Crystals of space group Cm compared by shear modulus and bulk modulus

Below are 11 crystals of space group Cm. The shear modulus and bulk modulus shown for them are PET-OMat-S results from UPET 0.3.1.

```
crystal	shear modulus (GPa)	bulk modulus (GPa)
Cr2WMoN4	190	311
NbW4Si7Ge3	142	192
NbVAs4	81	109
InB4Sb5	50	76
Al4GaAs5	40	65
Ni2SbAs	40	114
Si4Ge6SnPb	37	58
Al4In2As3P3	37	67
LiCrSeS	31	53
Si4Ge7Pb3	29	50
Cd6TeSe2S3	16	46
```

In the table, Cr2WMoN4 has the highest bulk modulus. That value is 311 GPa. At the other end sits Cd6TeSe2S3, with 46 GPa. Now compare the shear modulus with the bulk modulus. Crystals whose shear modulus is higher mostly have a higher bulk modulus too. This is a tendency, not a strict rule. InB4Sb5 and Ni2SbAs break the pattern. The shear modulus of InB4Sb5 is higher: 50 GPa against 40 GPa. But its bulk modulus is lower: 76 GPa against 114 GPa.